For 7 point defects in crystals that contain aluminium, we calculated the maximum gap near the Fermi level, distance to the site's neighbours, change in volume per atom and maximum atomic spin moment with PBEsol, using the unnamed code. The results are given below.

```
crystal    crystal structure                                                             defect  max. gap near the Fermi level (eV)  mean distance to neighbours (Å)  change in volume (%)  max. spin moment of an atom (μB)
ScAl2GaN4                 Pm  Mg-doped, +3% biaxial strain in the (010) plane, cell of 32 atoms                               2.589                             2.08                 −1.01                             0.241
MgAl2O4                 Cmcm                                         Zn-doped, cell of 70 atoms                               4.873                             2.03                  0.70                             0.233
AlGaO3                    Cc                                          N-doped, cell of 40 atoms                               2.364                             1.89                  0.86                             0.568
CaAl2O4               P2_1/m                                         Ti-doped, cell of 56 atoms                               3.716                             1.99                  1.14                             0.623
YAlO3                    R32                                         Ge-doped, cell of 40 atoms                               1.988                             2.12                  1.57                             0.185
AlN                 wurtzite                   6.25% Pb, +1% biaxial strain in the (0001) plane                               2.073                             2.25                  2.53                             0.165
Al2O3                   R-3c                                          P-doped, cell of 40 atoms                               2.682                             2.19                  4.90                             0.289
```

Of the crystals in the table, AlN with 6.25% Pb has the largest distance to the site's neighbours (2.25 Å) and N-doped AlGaO3 the smallest distance to the site's neighbours (1.89 Å). Where the maximum atomic spin moment is larger, the distance to the site's neighbours is usually smaller. Compared with Zn-doped MgAl2O4, P-doped Al2O3 has a larger maximum atomic spin moment (0.289 μB against 0.233 μB) but a larger distance to the site's neighbours (2.19 Å against 2.03 Å), contrary to the trend.